### Calculated minimum optical phonon frequency, band gap, maximum zone-centre phonon frequency without LO shift and density of crystals that contain aluminium

Each of the 7 crystals that contain aluminium below appears with its minimum optical phonon frequency, band gap, maximum zone-centre phonon frequency without LO shift and density, computed with r2SCAN+D3(BJ)-ATM in the unnamed code.

| crystal | min. optical phonon at Γ (cm⁻¹) | band gap (eV) | max. phonon at Γ, no LO shift (cm⁻¹) | density (g/cm³) |
|---|---|---|---|---|
| Sr2NbAlO6 (Fm-3m) | 41 | 3.508 | 856.06 | 5.54 |
| AlIn3P4 (P-43m) | 69 | 1.758 | 400.60 | 4.27 |
| AlCdNO (Pmc2_1) | 71 | 1.178 | 749.80 | 5.56 |
| Ti2AlCuO6 (R3) | 88 | 1.121 | 732.96 | 4.83 |
| Al5GaP6 (P31m) | 103 | 2.042 | 446.23 | 2.66 |
| Sc4AlN5 (C2/m) | 202 | 0.595 | 677.46 | 4.29 |
| AlN (wurtzite) | 249 | 4.940 | 744.60 | 3.29 |

Where the density is higher, the maximum zone-centre phonon frequency without LO shift is in most cases higher too. Compared with AlN, Sc4AlN5 has the higher density (4.29 g/cm³ against 3.29 g/cm³), but its maximum zone-centre phonon frequency without LO shift, 677.46 cm⁻¹, is lower than the 744.60 cm⁻¹ of AlN. The density ranges from 2.66 g/cm³ for Al5GaP6 to 5.56 g/cm³ for AlCdNO.